**Point defects in crystals that contain selenium, distance to the site's neighbours, change in volume per atom and substitution energy from calculation**

The distance to the site's neighbours, change in volume per atom and substitution energy of 10 point defects in crystals that contain selenium were calculated with r2SCAN+D3(BJ) in VASP and are tabulated below.

```
crystal      crystal structure                      defect  mean distance to neighbours (Å)  change in volume (%)  substitution energy (eV)
Mo2Se3S                   P3m1   N-doped, cell of 24 atoms                            1.999                 −1.23                       1.9
NbMo3Se8                 P-6m2   P-doped, cell of 36 atoms                            2.398                 −0.70                       1.4
GaInSeS                    R3m  Cl-doped, cell of 32 atoms                            2.728                  0.29                       0.8
InSe                  P6_3/mmc  Ga-doped, cell of 32 atoms                            2.525                 −1.13                       0.1
ReW2MoSe8                 Pmm2  As-doped, cell of 24 atoms                            2.540                 −1.56                       1.2
PtSe2                CdI2 type  Rh-doped, cell of 27 atoms                            2.483                 −2.28                      −0.3
Hf4Te3Se3S2               P3m1  Ta-doped, cell of 36 atoms                            2.716                 −1.18                       2.1
Mg2Al2Se5                P-3m1  Zn-doped, cell of 36 atoms                            2.446                 −0.30                       1.3
HfSeS                     P3m1  Al-doped, cell of 24 atoms                            2.512                 −2.59                       3.3
TiSe2                CdI2 type  Mg-doped, cell of 27 atoms                            2.646                 −0.06                       2.1
```

Across the table, substitution energy does not follow change in volume per atom in any evident way. Rh-doped PtSe2 has the lowest substitution energy (−0.3 eV), and Al-doped HfSeS the highest (3.3 eV). The 4 crystals that contain sulfur have a mean substitution energy of 2.0 eV, the others one of 1.0 eV.